# Computed band gap, effective electron mass and effective hole mass for a set of crystals of three elements

Calculated values (r2SCAN, GPAW 26.7.0) of the band gap, effective electron mass and effective hole mass are tabulated for 8 crystals of three elements. The column of mean atomic mass was obtained from the formula alone.

```
crystal           band gap (eV)  mean atomic mass (u)  electron mass (mₑ)  hole mass (mₑ)
Si2N2O (Cmc2_1)             5.7                 20.04               0.461            2.47
CdSnO2 (P2_1/m)             0.7                 65.78               0.417            0.88
Al6AsP5 (C222)              1.8                 32.64               0.318            0.35
B3SbAs2 (Imm2)              1.0                 50.67               0.286            0.22
Al4PN3 (Pm-3m)              1.2                 22.62               0.275            0.44
CsAuBr3 (I4/mmm)            0.7                113.92               0.192            0.19
BaPdTe (I4_1md)             0.5                123.78               0.149            0.27
Zn3CdO4 (Cm)                0.7                 46.57               0.144            0.48
```

- The effective electron mass ranges from 0.144 mₑ for Zn3CdO4 to 0.461 mₑ for Si2N2O.
- Where the effective electron mass is larger, the band gap is mostly larger too.
- Against the tendency, the band gap of CdSnO2 is smaller than that of Al4PN3 (0.7 eV against 1.2 eV), although CdSnO2 has the larger effective electron mass (0.417 mₑ against 0.275 mₑ).